We calculated density and volume per atom for 10 crystals of space group P-3m1 with PBEsol+D3(BJ), running VASP 6.6.1. The values follow. The mean atomic mass is not a calculated result but follows from the formula.

```
crystal    density (g/cm³)  volume per atom (Å³)  mean atomic mass (u)
Al2O3                  3.0                  11.2                  20.4
MgAl2C2                3.1                  11.1                  20.5
Mg3Sb2                 4.3                  24.6                  63.3
MnO2                   4.7                  10.2                  29.0
MoS2                   5.6                  15.8                  53.4
MgZn2O3                6.0                   9.4                  33.8
Ge2Sb2Te5              6.9                  27.6                 114.1
La2O3                  7.0                  15.5                  65.2
CrTe2                  7.1                  24.0                 102.4
ScTaN                  9.9                  13.4                  80.0
```

Mean atomic mass and density tend to rise together in this table. An exception is Mg3Sb2. Its mean atomic mass, 63.3 u, is higher than that of MgZn2O3, 33.8 u, but its density, 4.3 g/cm³, is lower than the 6.0 g/cm³ of MgZn2O3. More room per atom explains why Mg3Sb2 is less dense than MgZn2O3 even with heavier atoms. Its volume per atom is 24.6 Å³, against 9.4 Å³ for MgZn2O3.